The table lists the band gap and surface energy of 10 films that contain phosphorus. All values were calculated with PBE in Quantum ESPRESSO.

```json
[
  {"crystal": "In5As3P2(11-20)", "crystal structure": "R3m", "film": "4.3 Å", "band gap (eV)": 1.64, "surface energy (J/m²)": 0.39},
  {"crystal": "HfMoP2(010)", "crystal structure": "Imm2", "film": "6.8 Å", "band gap (eV)": 0.00, "surface energy (J/m²)": 2.01},
  {"crystal": "Al3GaAs3P(010)", "crystal structure": "Cm", "film": "4.0 Å", "band gap (eV)": 1.92, "surface energy (J/m²)": 0.56},
  {"crystal": "Nb2AsP(010)", "crystal structure": "Imm2", "film": "6.9 Å", "band gap (eV)": 0.00, "surface energy (J/m²)": 2.36},
  {"crystal": "Al4GaP5(100)", "crystal structure": "I-4", "film": "17.4 Å", "band gap (eV)": 0.94, "surface energy (J/m²)": 1.47},
  {"crystal": "Bi4PClO4(010)", "crystal structure": "C2/m", "film": "7.8 Å", "band gap (eV)": 1.08, "surface energy (J/m²)": 0.47},
  {"crystal": "Ti2PN(11-20)", "crystal structure": "R-3m", "film": "7.9 Å", "band gap (eV)": 0.00, "surface energy (J/m²)": 1.66},
  {"crystal": "LaNi2P2(100)", "crystal structure": "I4/mmm", "film": "4.0 Å", "band gap (eV)": 0.00, "surface energy (J/m²)": 1.23},
  {"crystal": "AlGaSbP(11-20)", "crystal structure": "P3m1", "film": "4.1 Å", "band gap (eV)": 1.61, "surface energy (J/m²)": 0.36},
  {"crystal": "CaGa2P2(11-20)", "crystal structure": "P6_3/mmc", "film": "5.8 Å", "band gap (eV)": 0.00, "surface energy (J/m²)": 0.89}
]
```

- At the two ends of the range of surface energy stood Nb2AsP(010) with 2.36 J/m² and AlGaSbP(11-20) with 0.36 J/m².
- Where the band gap was larger, the surface energy was mostly lower.
- Not every pair followed it. Al3GaAs3P(010) had a larger band gap than AlGaSbP(11-20) (1.92 eV against 1.61 eV), but a surface energy of 0.56 J/m², which was higher than the 0.36 J/m² of AlGaSbP(11-20).